Mean nearest-neighbour distance, density and formation energy of crystals of space group I4/mmm

Each row of the table is one of 8 crystals of space group I4/mmm. The columns hold mean nearest-neighbour distance, density and formation energy. These were obtained from calculations with SevenNet-l3i5 in SevenNet 0.13.0.

\begin{tabular}{lrrr}
\hline
crystal & mean nearest-neighbour distance (Å) & density (g/cm³) & formation energy (eV/atom) \\
\hline
CoCu2 & 2.4697 & 8.871 & 0.100 \\
LiZn2Tl & 2.8720 & 7.711 & -0.030 \\
SrLi2Ta2Te7 & 2.8423 & 6.776 & -0.514 \\
Nd2SbO2 & 2.5898 & 6.627 & -2.603 \\
Cs2AuF4 & 2.4598 & 5.718 & -2.012 \\
Al2TlAgF8 & 1.9971 & 5.093 & -2.861 \\
Cs2CuF4 & 2.3205 & 4.846 & -2.286 \\
Cs2AgF4 & 2.4680 & 4.827 & -2.147 \\
\hline
\end{tabular}

Sorting by density gives a rough picture of the formation energy. Crystals with a higher density mostly also have a higher formation energy. Nd2SbO2 and Cs2AgF4 are an example of an exception. Although the density of Nd2SbO2 is higher, at 6.627 g/cm³ against 4.827 g/cm³, its formation energy is lower, at -2.603 eV/atom against -2.147 eV/atom. Averaged over the 4 crystals that contain fluorine, the formation energy is -2.327 eV/atom. Averaged over the others, it is -0.762 eV/atom. Going down the group in the series Cs2CuF4 -2.286 eV/atom, Cs2AgF4 -2.147 eV/atom, Cs2AuF4 -2.012 eV/atom, the formation energy increases at every step.